The table lists the formation energy, bulk modulus, shear modulus and density of 11 crystals of space group P4/nmm that contain oxygen, calculated with MACE-MPA-0 in MACE 0.3.16.

| crystal | formation energy (eV/atom) | bulk modulus (GPa) | shear modulus (GPa) | density (g/cm³) |
|---|---|---|---|---|
| La4BiSbO4 | −2.827 | 70.25 | 30.1 | 6.80 |
| Zn3SiO5 | −1.940 | 147.49 | 51.9 | 5.10 |
| NbPO5 | −2.599 | 92.73 | 53.6 | 3.77 |
| LaYH2O2 | −2.356 | 108.26 | 58.3 | 5.17 |
| CeAsO | −2.186 | 87.99 | 60.5 | 7.23 |
| Li2ZrSiO5 | −2.902 | 121.74 | 61.9 | 3.50 |
| BaSrTiRuO6 | −2.568 | 164.24 | 77.7 | 6.06 |
| KSrZrNbO6 | −2.973 | 153.38 | 78.8 | 4.78 |
| BaSrScNbO6 | −3.173 | 144.29 | 85.0 | 5.36 |
| BaSrTiNbO6 | −3.091 | 163.88 | 88.7 | 5.73 |
| BaSrHfSnO6 | −2.928 | 147.71 | 90.7 | 7.14 |

Crystals with a higher shear modulus mostly have a lower formation energy, though not without exception. Against this tendency, CeAsO combines a higher shear modulus than La4BiSbO4 (60.5 GPa against 30.1 GPa) with a formation energy that is higher (−2.186 eV/atom against −2.827 eV/atom).